Below you'll find 9 crystals that contain tungsten with their volume per atom, density and formation energy. These are calculated values. The method was PBEsol, run in VASP 6.6.1. The mean atomic mass was not calculated. It is read off from the formula of each crystal.

```
crystal       structure  volume per atom (Å³)  density (g/cm³)  formation energy (eV/atom)  mean atomic mass (u)
NbIr6W            P-6m2                14.470             20.5                      −0.512                   179
AlCuW              Imma                13.246             11.5                      −0.097                    91
BaCaCoWO6         F-43m                12.304              7.0                      −2.352                    52
ScInCu2W4O16         C2                11.400              7.8                      −2.082                    53
HfTi2WO8           Cmm2                11.133              7.3                      −2.923                    49
ZnCuW2O8             P2                10.839              8.0                      −1.801                    52
WN               P6_3mc                10.004             16.4                      −0.406                    99
VWN2               C2/c                 9.242             11.8                      −0.869                    66
Cr5W2N7           P-6m2                 8.575             10.0                      −0.595                    52
```

NbIr6W comes out with the highest density, 20.5 g/cm³. At the other end is BaCaCoWO6, with 7.0 g/cm³. Crystals with a higher density mostly have a higher mean atomic mass as well. It is a tendency, not a strict rule. Cr5W2N7 and ScInCu2W4O16 go against this. Cr5W2N7 has the higher density, 10.0 g/cm³ against 7.8 g/cm³. Yet its mean atomic mass is lower, 52 u against 53 u. ScInCu2W4O16 has the heavier atoms on average. It still comes out less dense than Cr5W2N7. That is because its atoms take up more room: 11.400 Å³ for ScInCu2W4O16, 8.575 Å³ for Cr5W2N7. With density being mean atomic mass over volume per atom, the volume difference carries it. Averaged over the 4 crystals that contain oxygen, the density is 7.5 g/cm³. For the rest it is 14.0 g/cm³.